**Table of density, formation energy and mean nearest-neighbour distance for crystals of space group Pmm2**

Listed here are 13 crystals of space group Pmm2 with their density, formation energy and mean nearest-neighbour distance, calculated at the PBEsol level using VASP 6.6.1.

| crystal | density (g/cm³) | formation energy (eV/atom) | mean nearest-neighbour distance (Å) |
|---|---|---|---|
| NiPdSi2 | 7.235 | −0.539 | 2.34 |
| Fe2Ni2Pd3Pt | 11.886 | −0.078 | 2.58 |
| Nb2AgBiO6 | 7.982 | −1.907 | 2.04 |
| TaNbCo5Ru | 11.559 | −0.219 | 2.54 |
| AlIn3As2P2 | 4.777 | −0.261 | 2.49 |
| Y2AlInN4 | 6.247 | −1.104 | 2.24 |
| In3Ag3SnSb | 8.197 | 0.067 | 2.89 |
| MnFe2Ni6Pt3 | 12.699 | −0.175 | 2.55 |
| Cu5AgSn2 | 9.412 | −0.002 | 2.64 |
| ZrTi2NbO8 | 5.530 | −3.015 | 1.97 |
| Fe2CoCu3Pt2 | 12.655 | −0.020 | 2.48 |
| CaHf2PbO6 | 8.435 | −3.024 | 2.11 |
| TaWCN | 15.444 | −0.759 | 2.20 |

The formation energy ranges from −3.024 eV/atom for CaHf2PbO6 to 0.067 eV/atom for In3Ag3SnSb. The table shows a general trend of higher formation energies in crystals with larger mean nearest-neighbour distances.

TaNbCo5Ru does not fit this tendency: its mean nearest-neighbour distance is larger than that of Fe2CoCu3Pt2 (2.54 Å against 2.48 Å), yet its formation energy is lower (−0.219 eV/atom against −0.020 eV/atom). The mean formation energy is −2.649 eV/atom for the 3 crystals that contain oxygen and −0.309 eV/atom for the others.